This table collects calculated maximum atomic spin moment and distance to the site's neighbours for 9 point defects in crystals that contain oxygen, obtained with HISS in the unnamed code.

\begin{tabular}{lrrrr}
\hline
crystal & crystal structure & defect & max. spin moment of an atom (μB) & mean distance to neighbours (Å) \\
\hline
LiNbO3 & R3c & 25\% Si & 1.2 & 1.7918 \\
GeO2 & Pbcn & Cu-doped, cell of 24 atoms & 0.6 & 1.8927 \\
MgWO4 & P2/c & 25\% Cu & 0.8 & 2.0911 \\
HfSiO4 & I4\_1/amd & 12.5\% V & 1.0 & 2.0933 \\
BiFeO3 & R3c & Cr-doped, cell of 40 atoms & 4.1 & 2.0991 \\
ZnGeO3 & Pnma & P-doped, cell of 40 atoms & 0.4 & 2.2728 \\
AlWO4 & C2/m & Br-doped, cell of 36 atoms & 0.2 & 2.3548 \\
SiO2 & C2/c & 2.78\% Br & 0.1 & 2.5383 \\
SrZrO3 & Pnma & 8.33\% P & 0.5 & 2.5434 \\
\hline
\end{tabular}

Most crystals with a larger maximum atomic spin moment show a smaller distance to the site's neighbours, although the pattern is not strict. Cr-doped BiFeO3 has a larger maximum atomic spin moment than Cu-doped GeO2 (4.1 μB against 0.6 μB), yet its distance to the site's neighbours is larger: 2.0991 Å against 1.8927 Å. The distance to the site's neighbours ranges from 1.7918 Å for LiNbO3 with 25% Si to 2.5434 Å for SrZrO3 with 8.33% P.